The density, mean nearest-neighbour distance and density of states near the Fermi level of crystals of space group Pmc2_1

Listed below are 12 crystals of space group Pmc2_1 with their density, mean nearest-neighbour distance and density of states near the Fermi level, each worked out in VASP 6.6.1 with PBEsol.

```
crystal   density (g/cm³)  mean nearest-neighbour distance (Å)  DOS within 0.2 eV of the Fermi level (states/eV per atom)
YTaSi2               7.77                               2.5705                                                        0.3
VIrSi2               9.38                               2.3457                                                        0.5
ZrPtSi2              8.78                               2.5485                                                        0.5
CoAgSi2              6.74                               2.3223                                                        0.4
ScTaSiGe             8.26                               2.5615                                                        0.2
Pt2SiSn             12.82                               2.4333                                                        0.2
ScVSi2               4.22                               2.4724                                                        0.3
SrTiSi2              3.65                               2.6202                                                        0.9
TaWSi2              11.97                               2.5056                                                        0.6
ZrHfB2               9.33                               2.1875                                                        0.6
FeCoB2               7.43                               1.9508                                                        0.6
AlNi2As              6.99                               2.3365                                                        0.3
```

The density ranges from 3.65 g/cm³ for SrTiSi2 up to 12.82 g/cm³ for Pt2SiSn. Knowing the density of states near the Fermi level of a crystal here tells you little about its density.